Calculated formation energy, volume per atom and density of crystals that contain lead

This table holds the formation energy, volume per atom and density that I calculated for 12 crystals that contain lead. The calculations were done with r2SCAN in GPAW. The mean atomic mass is given by the formula and was not part of the calculations.

| crystal | structure | formation energy (eV/atom) | mean atomic mass (u) | volume per atom (Å³) | density (g/cm³) |
|---|---|---|---|---|---|
| Si5PbC6 | Cm | 0.064 | 34.97 | 11.5 | 5.06 |
| ScTaPb2O6 | P4/mmm | -2.542 | 73.63 | 13.4 | 9.11 |
| Ca2SnPbO6 | Fm-3m | -1.994 | 50.21 | 13.7 | 6.07 |
| Ca2PbO4 | Pbam | -2.365 | 50.19 | 13.8 | 6.03 |
| Si2Ge3SnPbC | Pmm2 | 0.349 | 76.50 | 22.4 | 5.67 |
| Si5Ge6Pb | P3m1 | 0.122 | 65.28 | 22.8 | 4.74 |
| Cd3PbSe2S2 | I4/mmm | -0.653 | 95.81 | 23.1 | 6.87 |
| Sn2Pb3S5 | C2/m | -0.571 | 101.93 | 25.8 | 6.57 |
| ZnPbS2 | P3m1 | -0.675 | 84.17 | 26.1 | 5.35 |
| MgPbSeS | Pmm2 | -0.947 | 85.63 | 30.4 | 4.67 |
| K2Pb3P | R-3m | -0.208 | 121.79 | 31.2 | 6.48 |
| Hg2Pb4SeS5 | P3m1 | -0.396 | 122.44 | 32.4 | 6.27 |

- Of all the crystals, Hg2Pb4SeS5 has the largest volume per atom, at 32.4 Å³, and Si5PbC6 has the smallest, at 11.5 Å³.
- The volume per atom and the mean atomic mass tend to rise together: a larger volume per atom usually comes with a higher mean atomic mass.
- Ca2PbO4 and ScTaPb2O6 are an exception. Ca2PbO4 has the larger volume per atom (13.8 Å³ against 13.4 Å³). Yet its mean atomic mass is lower, at 50.19 u against 73.63 u.